Calculated net spin moment per atom, product of resistivity and mean free path and degree of spin polarisation near the Fermi level of crystals of four elements

Using PBE in VASP, we obtain the net spin moment per atom, product of resistivity and mean free path and degree of spin polarisation near the Fermi level of 7 crystals of four elements. The table below lists the results.

| crystal | structure | net moment per atom (μB) | resistivity × mean free path (×10⁻¹⁶ Ω m²) | degree of spin polarisation (%) |
|---|---|---|---|---|
| CoNiPdPt | P4mm | 0.8 | 6.5 | 65 |
| NbCrCN | R3m | 0.5 | 15.0 | 26 |
| Zr2CrCN2 | P-3m1 | 0.4 | 13.5 | 31 |
| AlCoNiPt | P4mm | 0.3 | 10.2 | 46 |
| Al2CoNi2Pt | P4mm | 0.2 | 10.4 | 42 |
| TiVCN | P3m1 | 0.2 | 18.5 | 18 |
| CoRuSiGe | P4mm | 0.2 | 14.5 | 20 |

On the whole, the degree of spin polarisation near the Fermi level falls as the product of resistivity and mean free path rises, with some exceptions. An exception is NbCrCN: its product of resistivity and mean free path of 15.0 ×10⁻¹⁶ Ω m² is larger than that of CoRuSiGe (14.5 ×10⁻¹⁶ Ω m²), while its degree of spin polarisation near the Fermi level of 26 % is higher than that of CoRuSiGe (20 %).

These results say nothing about whether each crystal can actually be synthesised. Some exist only as computed structures.